**A table of minimum optical phonon frequency and mean nearest-neighbour distance for crystals that contain phosphorus**

Below are the minimum optical phonon frequency and mean nearest-neighbour distance of 12 crystals that contain phosphorus. They come from PET-OMat-S+D3(BJ) calculations in UPET 0.3.1. The mean atomic mass is not a calculated result. It follows from the formula.

| crystal | structure | mean atomic mass (u) | min. optical phonon at Γ (cm⁻¹) | mean nearest-neighbour distance (Å) |
|---|---|---|---|---|
| Al2BAsP2 | I-4m2 | 33.6 | 94.76 | 2.22 |
| SiGe5P6 | Cm | 48.1 | 75.22 | 2.34 |
| SiGeP2 | P3m1 | 40.7 | 73.54 | 2.29 |
| Ga4As3P | P-43m | 66.8 | 67.41 | 2.41 |
| Ga3As2P | I-4m2 | 65.0 | 63.70 | 2.42 |
| Al4Sb3P | P-43m | 63.0 | 62.74 | 2.51 |
| K5PH2 | P4/mmm | 28.6 | 58.33 | 2.76 |
| GaIn4P5 | Cm | 68.4 | 56.93 | 2.47 |
| GePbP2 | P3m1 | 85.4 | 38.10 | 2.42 |
| AsPN2Cl4 | Cm | 34.5 | 35.96 | 1.86 |
| AlB5P3N3 | C2 | 18.0 | -53.24 | 1.61 |
| PSeS | C2/m | 47.3 | -214.22 | 2.21 |

Here, knowing the minimum optical phonon frequency says little about the mean nearest-neighbour distance. The highest minimum optical phonon frequency in the table belongs to Al2BAsP2 (94.76 cm⁻¹). The lowest minimum optical phonon frequency belongs to PSeS (-214.22 cm⁻¹). In the phonon table, a negative frequency represents an imaginary one. An imaginary frequency implies that the structure is unstable in this form.